Calculated lattice parameter a and formation energy for crystals of the CsCl type

Below are 14 crystals of the CsCl type. For each, the table gives lattice parameter a and formation energy as calculated with MACE-MPA-0 in MACE 0.3.16.

```
crystal  a (Å)  formation energy (eV/atom)
ThSi      3.64                     −0.4303
HfCo      3.15                     −0.3914
CaCd      3.85                     −0.3668
BaCd      4.25                     −0.3264
ZnAu      3.19                     −0.2107
NaTl      3.89                     −0.1148
HfCu      3.23                     −0.1017
TaNb      3.32                     −0.0038
MgAl      3.39                      0.0601
TiW       3.17                      0.0875
CoW       2.98                      0.3115
CoRu      2.93                      0.3311
RhRu      3.08                      0.5070
IrRu      3.10                      0.5869
```

A higher formation energy mostly goes with a smaller lattice parameter a in this table. An example that breaks the trend is MgAl, whose formation energy of 0.0601 eV/atom is higher than the −0.3914 eV/atom of HfCo, but whose lattice parameter a of 3.39 Å is larger than the 3.15 Å of HfCo.

IrRu has the highest formation energy in the table, 0.5869 eV/atom. ThSi has the lowest formation energy, −0.4303 eV/atom. Down one group: CoRu 0.3311 eV/atom, RhRu 0.5070 eV/atom, IrRu 0.5869 eV/atom. The formation energy rises at each step.